### Minimum direct gap, electron affinity and ionisation energy for a set of films that contain lutetium

The table below lists the calculated minimum direct gap, electron affinity and ionisation energy of 7 films that contain lutetium. All values were obtained with PBEsol in SIESTA. Structural relaxation had been done separately, with r2SCAN, prior to the calculations reported here.

\begin{tabular}{lrrrrr}
\hline
crystal & crystal structure & film & minimum direct gap (eV) & electron affinity (eV) & ionisation energy (eV) \\
\hline
LuVO4(001) & I4\_1/a & 11.0 Å & 2.52 & 4.722 & 7.24 \\
Lu2Se3(010) & Immm & 11.0 Å & 1.52 & 4.025 & 5.48 \\
LuZnCuAs2(11-20) & P3m1 & 4.0 Å & 1.52 & 3.228 & 4.52 \\
Lu4S5O(100) & C2 & 19.6 Å & 2.36 & 3.064 & 5.37 \\
CsLuS2(11-20) & R-3m & 6.0 Å & 1.76 & 1.818 & 3.53 \\
LaLuY2O6(010) & Cm & 5.5 Å & 2.80 & 0.962 & 3.74 \\
LaLuO3(11-20) & P3m1 & 7.5 Å & 3.40 & 0.878 & 4.04 \\
\hline
\end{tabular}

There is a general tendency for the electron affinity to be larger in crystals whose ionisation energy is higher. Not every pair follows the rule. For LaLuO3(11-20) the ionisation energy is 4.04 eV and for CsLuS2(11-20) it is 3.53 eV, yet the electron affinity of LaLuO3(11-20) (0.878 eV) is smaller than that of CsLuS2(11-20) (1.818 eV).